Calculated longitudinal speed of sound, mean nearest-neighbour distance and estimated Vickers hardness of crystals that contain germanium

Below are the longitudinal speed of sound, mean nearest-neighbour distance and estimated Vickers hardness of 7 crystals that contain germanium. None of these numbers comes from experiment. They were all calculated in MACE 0.3.16 at the MACE-MPA-0 level.

```
crystal     structure  longitudinal speed of sound (km/s)  mean nearest-neighbour distance (Å)  estimated Vickers hardness (GPa)
SiGe3Sn2N8         Pm                                6.74                                1.845                                 8
SiGeSn2            Pm                                3.97                                2.547                                 3
Si6GeSn2C3         Cm                                5.82                                2.067                                 6
Si7GeSnC7         R3m                                8.19                                1.963                                12
SiGe5Sn4         Imm2                                3.90                                2.569                                 3
GeSn2N4        P2_1/m                                5.76                                1.932                                 5
SiGe3           P-4m2                                5.43                                2.430                                 7
```

In this set, SiGe5Sn4 has the largest mean nearest-neighbour distance: 2.569 Å. SiGe3Sn2N8 lies at the other end, with 1.845 Å. The mean nearest-neighbour distance and the longitudinal speed of sound tend to move in opposite directions in this table. A crystal with a larger mean nearest-neighbour distance will most often have a lower longitudinal speed of sound. A few may break the pattern. Not every pair follows the trend. For Si6GeSn2C3 the mean nearest-neighbour distance is 2.067 Å and the longitudinal speed of sound is 5.82 km/s. For GeSn2N4 they are 1.932 Å and 5.76 km/s. So Si6GeSn2C3 has the larger mean nearest-neighbour distance, but its longitudinal speed of sound is higher.